Using VASP 6.6.1 and the LDA method, we computed the density and mean nearest-neighbour distance for 9 crystals that contain nickel, and the table gathers them in one place. The mean atomic mass was not computed in the calculations but derived from the formula.

| crystal | structure | mean atomic mass (u) | density (g/cm³) | mean nearest-neighbour distance (Å) |
|---|---|---|---|---|
| NiPd6Si | P4/mmm | 90.7 | 11.20 | 2.650 |
| Ni2PtRuGe4 | Pm | 88.0 | 10.51 | 2.370 |
| NiBiO3 | Pnma | 63.1 | 9.81 | 2.002 |
| Mn2CoNi | Pmmm | 56.9 | 9.55 | 2.334 |
| MnGa2Ni | Heusler | 63.3 | 9.11 | 2.465 |
| MnNi | CsCl type | 56.8 | 8.35 | 2.449 |
| Fe3NiB2 | Fmm2 | 41.3 | 8.25 | 2.088 |
| TiIn2NiO6 | P-6m2 | 43.2 | 6.43 | 1.937 |
| CoNi4Si10 | R-3m | 38.3 | 5.03 | 2.291 |

As a rule of thumb, the mean atomic mass follows the density here. A crystal whose density is higher mostly has a mean atomic mass that is higher. Compare NiBiO3 and MnGa2Ni: the density is higher for NiBiO3 (9.81 g/cm³, against 9.11 g/cm³), while the mean atomic mass is lower (63.1 u, against 63.3 u).

Heavier atoms would normally point to a higher density, but MnGa2Ni is less dense than NiBiO3 all the same. Its atoms simply take up more space, 11.53 Å³ each rather than 10.69 Å³. The highest density belongs to NiPd6Si (11.20 g/cm³), while CoNi4Si10 has the lowest (5.03 g/cm³).

Volumes calculated with LDA tend to be a little smaller than measured ones, so the densities come out a little high.